## Table of change in volume per atom and density of states near the Fermi level for point defects in crystals that contain bismuth

For 11 point defects in crystals that contain bismuth the calculated change in volume per atom and density of states near the Fermi level are given below. The calculations used PBE and were run in VASP 6.6.1.

| crystal | crystal structure | defect | change in volume (%) | DOS within 0.4 eV of the Fermi level (states/eV per atom) |
|---|---|---|---|---|
| La4Bi3 | I-43d | 8.33% Mg | 0.13 | 1.1 |
| NaYBi | I4/mmm | 25% Mg | 0.44 | 0.7 |
| CoBi3 | Pnma | 8.33% In | −1.42 | 0.7 |
| In2Bi3Sb | P-6m2 | Si-doped, cell of 24 atoms | −2.04 | 0.6 |
| Sr4Bi3 | I-43d | 16.7% In | 0.93 | 0.5 |
| PdBi | NiAs type | 12.5% Sb | −1.19 | 0.5 |
| In3TlBi3Sb | Amm2 | 16.7% Zn | −1.89 | 0.4 |
| InBi | P4/nmm | 12.5% Sn, +0.5% biaxial strain in the (001) plane | −1.35 | 0.4 |
| Cu2SnBi | P-6m2 | Cd-doped, cell of 32 atoms | −0.39 | 0.4 |
| Ga5Bi3P2 | Imm2 | 20% Si | 0.66 | 0.3 |
| Lu2AgIrBi2 | R3m | Co-doped, cell of 24 atoms | −1.33 | 0.2 |

The density of states near the Fermi level is highest for La4Bi3 with 8.33% Mg, with 1.1 states/eV per atom, and lowest for Co-doped Lu2AgIrBi2, with 0.2 states/eV per atom. Across these crystals, the change in volume per atom does not follow the density of states near the Fermi level in any obvious way.